## Computed volume per atom, density of states near the Fermi level and minimum optical phonon frequency for crystals that contain platinum

Below are the volume per atom, density of states near the Fermi level and minimum optical phonon frequency of 6 crystals that contain platinum. All values come from calculations with HSE06 in the unnamed code.

```
crystal   structure  volume per atom (Å³)  DOS within 0.2 eV of the Fermi level (states/eV per atom)  min. optical phonon at Γ (cm⁻¹)
PtRh3    Cu3Au type                  13.9                                                      0.994                              163
Pt3Rh    Cu3Au type                  14.7                                                      1.365                              132
Pd3Pt    Cu3Au type                  14.9                                                      1.300                              135
Au3Pt    Cu3Au type                  16.9                                                      0.339                               92
PtAs      NiAs type                  17.5                                                      0.392                               31
BaPtSi3        I4mm                  19.4                                                      0.286                              120
```

At 1.365 states/eV per atom, the density of states near the Fermi level of Pt3Rh is the highest in the set. That of BaPtSi3, 0.286 states/eV per atom, is the lowest. The density of states near the Fermi level and the volume per atom tend to move in opposite directions: crystals with a higher density of states near the Fermi level mostly show a smaller volume per atom. Compare Pt3Rh and PtRh3. Although the density of states near the Fermi level of Pt3Rh is higher (1.365 states/eV per atom against 0.994 states/eV per atom), its volume per atom (14.7 Å³) is larger than the 13.9 Å³ of PtRh3.